## A comparison of maximum atomic spin moment, lattice parameter a and density among crystals of space group I4_1/a

The following table summarises calculated maximum atomic spin moment, lattice parameter a and density for 10 crystals of space group I4_1/a, obtained with PBEsol in VASP.

```
crystal  max. spin moment of an atom (μB)  a (Å)  density (g/cm³)
Mn2ZnO4                               3.6   6.03             5.35
SmAsO4                                5.0   5.09             6.55
ZnNi2O4                               0.7   5.78             6.03
Mn2CdO4                               3.6   6.26             5.75
CaMn2O4                               3.5   5.82             4.41
CdNi2O4                               0.7   6.06             6.44
MgMn2O4                               3.6   6.03             4.38
MgNi2O4                               0.7   5.84             4.96
CeAsO4                                0.9   5.15             6.07
CaNi2O4                               0.7   5.61             4.94
```

Comparing the density with the lattice parameter a across the table reveals no clear trend.